Calculated density, volume per atom and formation energy for crystals that contain palladium

This entry collects density, volume per atom and formation energy of 18 crystals that contain palladium. We calculated everything with PBEsol, using VASP.

```
crystal        structure  density (g/cm³)  volume per atom (Å³)  formation energy (eV/atom)
TiNi2PdGe4            Pm              7.9                  14.8                       -0.33
ZnNiAuPd           F-43m             13.0                  13.7                       -0.20
CuAu3Pd2Si3Sb         Pm             10.7                  16.6                       -0.10
Pd3W3SiGe2           P-6             13.1                  14.8                       -0.06
AuPd                Imma             16.0                  15.7                       -0.07
NiPd2PtSi2Ge2         Pm              9.5                  14.6                       -0.55
Pd4Si3Ge            P2_1              8.1                  14.9                       -0.59
Sr4MnPdO6           C2/m              5.8                  14.6                       -2.32
V3Pd2             I4/mmm              8.9                  13.6                       -0.22
Fe2PdPt             C2/m             12.8                  13.4                       -0.03
Mg3Pd3As4          P-43m              5.5                  20.9                       -0.30
InCuPd2          Heusler             10.8                  15.0                       -0.39
Pd4SeO3            I-42m              8.0                  14.3                       -0.35
Ni3PdSiGe3            Pm              8.1                  13.5                       -0.43
FePdAs2Se2          P2_1              7.8                  16.7                       -0.41
Ni7Pd2Sn3           P3m1             10.2                  13.3                       -0.22
NiPdSi2             Pmmn              7.2                  12.7                       -0.53
NiPd3Pt2Si3         Amm2             11.6                  13.5                       -0.72
```

Volume per atom and density look unrelated in this set, at least as far as we can tell from the table. The density follows from two numbers: mean atomic mass in u divided by volume per atom in Å³, times 1.6605 for g/cm³.

If we group the 7 crystals that contain nickel on their own, their volume per atom averages 13.7 Å³. The others average 15.5 Å³. Of all crystals in the table, Mg3Pd3As4 has the largest volume per atom (20.9 Å³) and NiPdSi2 the smallest volume per atom (12.7 Å³).